Below are calculated values of the mean nearest-neighbour distance and density for 10 crystals of space group P3m1 that contain oxygen. The method is PET-OMat-S, and the program is UPET. Unlike the other columns, the mean atomic mass comes from the formula alone.

| crystal | mean nearest-neighbour distance (Å) | density (g/cm³) | mean atomic mass (u) |
|---|---|---|---|
| CdHgO2 | 2.25 | 8.01 | 86.25 |
| LuAlO3 | 1.93 | 6.82 | 49.99 |
| NdYO3 | 2.33 | 6.33 | 56.23 |
| CdCuO2 | 2.05 | 6.15 | 51.99 |
| LaYO3 | 2.33 | 6.02 | 55.16 |
| ZnCd2CuO4 | 2.07 | 6.01 | 52.22 |
| CdCu3O4 | 1.99 | 5.95 | 45.88 |
| CdCo3O4 | 2.01 | 5.46 | 44.15 |
| MgCd2O3 | 2.11 | 5.32 | 49.52 |
| MnZnSO | 2.12 | 4.07 | 42.09 |

The density is highest for CdHgO2, with 8.01 g/cm³. It is lowest for MnZnSO, with 4.07 g/cm³. Crystals with a higher density mostly have a higher mean atomic mass as well. There are exceptions. LuAlO3 does not fit the pattern when set beside LaYO3. Its density is higher (6.82 g/cm³ against 6.02 g/cm³). Its mean atomic mass is lower (49.99 u against 55.16 u). LaYO3 has the heavier atoms, yet it is the less dense of the two. The reason is the volume per atom, 15.213 Å³ for LaYO3 and 12.180 Å³ for LuAlO3. The extra room more than makes up for the extra mass.